Crystals with the rock-salt structure and their computed density and volume per atom

I calculated the density and volume per atom of 7 crystals with the rock-salt structure with PBE, using VASP 6.6.1, and put the results in the table below. I didn't compute the mean atomic mass. It is simply worked out from the formula.

```
crystal	density (g/cm³)	volume per atom (Å³)	mean atomic mass (u)
PbSb	8.4	32.5	164.48
CdO	7.8	13.7	64.20
NbAs	7.6	18.3	83.91
SnSb	6.7	29.6	120.23
GeSb	6.5	24.6	97.19
GeO	5.4	13.5	44.31
AsS	4.6	19.3	53.49
```

The mean atomic mass and the volume per atom follow each other fairly well: a higher mean atomic mass mostly means a larger volume per atom, with some exceptions. One case that doesn't fit is CdO compared with AsS. The mean atomic mass of CdO is 64.20 u and that of AsS is 53.49 u, but the volume per atom of CdO (13.7 Å³) is smaller than the 19.3 Å³ of AsS. Averaged over the 3 crystals that contain antimony, the volume per atom is 28.9 Å³. For the rest it is 16.2 Å³.